**Crystals of space group Immm and their calculated Poisson's ratio, longitudinal speed of sound, volume per atom and shear modulus**

LAMMPS 22 Jul 2025 calculations at the rigid-ion Morse level were carried out for 9 crystals of space group Immm, and the resulting Poisson's ratio, longitudinal speed of sound, volume per atom and shear modulus are tabulated below.

| crystal | Poisson's ratio | longitudinal speed of sound (km/s) | volume per atom (Å³) | shear modulus (GPa) |
|---|---|---|---|---|
| SrCa2O3 | 0.3542 | 5.4 | 15.864 | 25 |
| BaSr4O5 | 0.2712 | 4.8 | 17.768 | 38 |
| SrZn2O3 | 0.2932 | 5.8 | 12.075 | 60 |
| Mg4ZnO5 | 0.2505 | 8.5 | 9.432 | 103 |
| Mg2NiO3 | 0.2502 | 8.3 | 9.413 | 106 |
| SiSn3O8 | 0.2833 | 7.7 | 11.055 | 115 |
| TiSiSn2O8 | 0.2831 | 8.3 | 10.640 | 121 |
| Zr2GeSnO8 | 0.2920 | 8.3 | 11.722 | 121 |
| TiSi2GeO8 | 0.2961 | 9.9 | 9.117 | 132 |

The volume per atom is mostly smaller where the longitudinal speed of sound is higher. This tendency is not followed by Mg4ZnO5 and Mg2NiO3. Although Mg4ZnO5 has the higher longitudinal speed of sound (8.5 km/s against 8.3 km/s), its volume per atom is larger (9.432 Å³ against 9.413 Å³).